Listed below are 9 films with (001) faces that contain oxygen together with their surface energy and mean nearest-neighbour distance, as calculated with rigid-ion Morse in LAMMPS.

| crystal | crystal structure | film | surface energy (J/m²) | mean nearest-neighbour distance (Å) |
|---|---|---|---|---|
| SiO2(001) | rutile | 12.1 Å | 2.404 | 1.695 |
| SnO2(001) | Pbcn | 13.1 Å | 2.027 | 2.000 |
| LiAlO2(001) | P4_12_12 | 11.0 Å | 2.002 | 1.750 |
| GeO2(001) | Pa-3 | 4.8 Å | 1.733 | 1.764 |
| Mg5Zn2O7(001) | C2/m | 13.2 Å | 1.574 | 2.045 |
| MgO(001) | Pm-3n | 9.4 Å | 1.568 | 1.953 |
| TiO2(001) | I4_1/amd | 12.0 Å | 1.311 | 1.920 |
| CaO(001) | rock salt | 9.7 Å | 0.814 | 2.387 |
| BaO(001) | rock salt | 14.0 Å | 0.576 | 2.750 |

The surface energy spans a range from 0.576 J/m² for BaO(001) to 2.404 J/m² for SiO2(001). On the whole, the mean nearest-neighbour distance is smaller in crystals whose surface energy is higher, although not in every case. The tendency breaks down for SnO2(001) and GeO2(001): SnO2(001) has the higher surface energy of the two (2.027 J/m² against 1.733 J/m²), yet its mean nearest-neighbour distance (2.000 Å) is larger than that of GeO2(001) (1.764 Å). Likewise, Mg5Zn2O7(001) and TiO2(001) do not follow the general pattern: the surface energy is higher for Mg5Zn2O7(001) (1.574 J/m²) than for TiO2(001) (1.311 J/m²), while the mean nearest-neighbour distance is larger for Mg5Zn2O7(001) (2.045 Å) than for TiO2(001) (1.920 Å).